**Computed volume per atom and density of crystals of space group P6/mmm**

We calculated volume per atom and density for 15 crystals of space group P6/mmm. The method was PBE, and the program was VASP. The mean atomic mass is not a result of the calculations. It follows from the formula.

\begin{tabular}{lrrr}
\hline
crystal & volume per atom (Å³) & density (g/cm³) & mean atomic mass (u) \\
\hline
NbFe2N3 & 12.8 & 5.3 & 41.10 \\
Be2Sb & 14.5 & 5.3 & 46.59 \\
Nb2SiB2 & 14.5 & 5.4 & 47.10 \\
RuRe4W & 15.3 & 18.7 & 171.62 \\
Na3AlO3 & 16.8 & 2.0 & 20.56 \\
LuCd3O2 & 17.9 & 8.4 & 90.70 \\
BeCdCu3 & 18.5 & 5.6 & 62.41 \\
BeS5 & 18.9 & 2.5 & 28.22 \\
Mg2As & 21.0 & 3.3 & 41.18 \\
Cd2TeO & 24.5 & 6.3 & 92.10 \\
Al2CdSi2 & 31.6 & 2.3 & 44.51 \\
RbAu2 & 32.1 & 8.3 & 159.80 \\
Na3Be2GaSb3 & 37.1 & 2.6 & 58.00 \\
Pb4As & 47.0 & 6.4 & 180.74 \\
Cs4ErTe & 54.1 & 4.2 & 137.75 \\
\hline
\end{tabular}

For the density, Na3AlO3 marks the low end of the table and RuRe4W the high end. As a tendency, a higher density goes with a higher mean atomic mass. One exception involves NbFe2N3 and Na3Be2GaSb3. Of the two, NbFe2N3 has the higher density, 5.3 g/cm³ to 2.6 g/cm³. Its mean atomic mass, at 41.10 u, is lower than the 58.00 u of Na3Be2GaSb3. The lower density of Na3Be2GaSb3 compared with NbFe2N3 comes from volume. The volume per atom is 37.1 Å³ for Na3Be2GaSb3 and 12.8 Å³ for NbFe2N3. This more than makes up for the heavier atoms of Na3Be2GaSb3. Nb2SiB2 and Cs4ErTe form one more exception. Nb2SiB2 has the higher density of the two, 5.4 g/cm³ against 4.2 g/cm³. Its mean atomic mass is lower all the same, 47.10 u against 137.75 u. Despite its heavier atoms, Cs4ErTe has the lower density. Its volume per atom is 54.1 Å³, while that of Nb2SiB2 is 14.5 Å³. The extra volume outweighs the extra mass. Consider Cd2TeO and Pb4As. Their density is almost equal, at 6.3 g/cm³ and 6.4 g/cm³. Their mean atomic mass is not, at 92.10 u and 180.74 u.